This table gives calculated maximum atomic spin moment and work function of 18 films that contain cobalt. The calculations were done with optB88-vdW in SIESTA. The calculations start from structures that had already been relaxed with PBEsol.

\begin{tabular}{lrrrr}
\hline
crystal & crystal structure & film & max. spin moment of an atom (μB) & work function (eV) \\
\hline
CoPdGe(100) & P4/nmm & 7.1 Å & 0.98 & 4.7 \\
Fe2CoPd(001) & Cmcm & 4.0 Å & 3.01 & 4.6 \\
FeCo4Ru(001) & – & 8 Å, Ru at the surface & 2.29 & 5.0 \\
Co4NiPt2(100) & C2/m & 12.7 Å & 1.91 & 4.9 \\
CoRu(001) & – & 12 Å, Ru at the surface & 1.19 & 4.9 \\
CdCoIrSi(110) & P4mm & 6.0 Å & 0.64 & 4.6 \\
FeCo2(001) & – & 8 Å, Fe at the surface & 2.76 & 4.9 \\
MnFeCo4(001) & – & 8 Å, Mn at the surface & 3.27 & 4.7 \\
CoRuSi2(100) & P2\_1 & 4.6 Å & 0.00 & 4.7 \\
CrCo2Si(110) & Heusler & 5.9 Å & 2.56 & 4.7 \\
CoNiCu(0001) & – & 12 Å, Cu at the surface & 1.55 & 5.2 \\
CoNiRu(0001) & – & 12 Å, Ru at the surface & 1.23 & 5.2 \\
CoPd(100) & Pmmn & 6.6 Å & 2.02 & 4.4 \\
CoNiPt(0001) & – & 12 Å, Pt at the surface & 1.75 & 5.5 \\
CoNi2Cu2(110) & I4/mmm & 7.0 Å & 1.82 & 4.7 \\
Co2B(101) & I4/mcm & 4.8 Å & 1.13 & 4.8 \\
CoNi2(0001) & – & 12 Å, Ni at the surface & 1.67 & 4.9 \\
MnCo3Ru2(001) & – & 12 Å, Mn at the surface & 3.25 & 4.5 \\
\hline
\end{tabular}

Compared crystal by crystal, work function and maximum atomic spin moment follow no recognizable pattern. The mean maximum atomic spin moment is 2.83 μB among the 4 crystals that contain iron and 1.55 μB among the others. MnFeCo4(001) has the largest maximum atomic spin moment in the table (3.27 μB), and CoRuSi2(100) has the smallest maximum atomic spin moment (0.00 μB).